The table lists the minimum direct gap, electron affinity and ionisation energy of 11 films with (001) faces, as calculated with PBEsol in the unnamed plane-wave code.

| crystal | crystal structure | film | minimum direct gap (eV) | electron affinity (eV) | ionisation energy (eV) |
|---|---|---|---|---|---|
| Sr10H2N5F3(001) | – | 13 Å, H at the surface | 1.4 | 1.3 | 2.6 |
| Sr10Br2N5F3(001) | – | 13 Å, Br at the surface | 1.1 | 2.7 | 3.8 |
| Pb2TeSe(001) | C2/m | 21.8 Å | 0.4 | 3.7 | 4.1 |
| Ge(001) | Cmcm | 19.8 Å, H-capped | 0.3 | 4.0 | 4.1 |
| Th2CeO6(001) | Immm | 5.8 Å | 1.6 | 2.6 | 4.2 |
| Ca2PN3(001) | Cmce | 11.2 Å | 2.6 | 1.6 | 4.2 |
| Si(001) | Cmcm | 12.7 Å, H-capped | 0.5 | 3.9 | 4.4 |
| MgH2(001) | rutile | 4.5 Å | 3.2 | 2.0 | 4.9 |
| AuO(001) | C2/c | 5.1 Å | 0.3 | 6.0 | 6.2 |
| TiSiO4(001) | P2_1 | 4.8 Å | 1.1 | 5.3 | 6.3 |
| LiBr(001) | rock salt | 13.5 Å | 4.9 | 1.7 | 6.6 |

In general, the minimum direct gap is smaller where the electron affinity is larger. Not all crystals follow this pattern. For MgH2(001), the electron affinity is 2.0 eV and thus larger than the 1.3 eV of Sr10H2N5F3(001), while the minimum direct gap of MgH2(001) (3.2 eV) is larger than that of Sr10H2N5F3(001) (1.4 eV). A further exception is given by TiSiO4(001) and Pb2TeSe(001): the electron affinity of TiSiO4(001) is larger (5.3 eV against 3.7 eV), yet its minimum direct gap is larger (1.1 eV against 0.4 eV).